## Net spin moment per atom and density for a set of crystals of space group Pmmm

We report here the net spin moment per atom and density of 9 crystals of space group Pmmm. Each value comes from a PBEsol calculation run in VASP 6.6.1.

```
crystal	net moment per atom (μB)	density (g/cm³)
Zr2TiNbO8	0.03	5.2
SrCaTiRuO6	0.01	5.3
TiCrCN	0.00	5.7
TaVO4	0.28	7.5
AlRhRu	0.17	7.8
Mn3CoNi8	1.15	9.0
Mn3Co2Ni7	1.13	9.0
Fe2CoNi4Pd	1.28	9.5
MnFeNi5Pt	1.20	10.9
```

Of all entries, Zr2TiNbO8 shows the lowest density, 5.2 g/cm³, and MnFeNi5Pt the highest, 10.9 g/cm³. The net spin moment per atom and the density tend to rise together: a larger net spin moment per atom usually comes with a higher density. An exception is found in Zr2TiNbO8 and TiCrCN. The net spin moment per atom is 0.03 μB for Zr2TiNbO8 and 0.00 μB for TiCrCN, so Zr2TiNbO8 has the larger net spin moment per atom, while its density, 5.2 g/cm³, is lower than that of TiCrCN, 5.7 g/cm³. Crystals that contain titanium, of which there are 3, show a mean density of 5.4 g/cm³, while the other crystals average 8.9 g/cm³.